# Calculated volume per atom and band gap of crystals with the zinc-blende structure that contain carbon

The table lists the volume per atom and band gap of 6 crystals with the zinc-blende structure that contain carbon, as calculated with PBEsol in CP2K 2026.2.

| crystal | volume per atom (Å³) | band gap (eV) |
|---|---|---|
| GeC | 12.26 | 1.6 |
| ZrC | 16.24 | 0.4 |
| TiC | 12.92 | 0.3 |
| HfC | 15.56 | 0.2 |
| MoC | 12.71 | 0.0 |
| TaC | 13.71 | 0.0 |

The smallest volume per atom was calculated for GeC and the largest for ZrC, with values of 12.26 Å³ and 16.24 Å³ respectively. The values show no evident connection between the band gap and the volume per atom. The volume per atom does not change in one direction along the series TiC 12.92 Å³, ZrC 16.24 Å³, HfC 15.56 Å³, in which a single element is replaced by the next one down its group.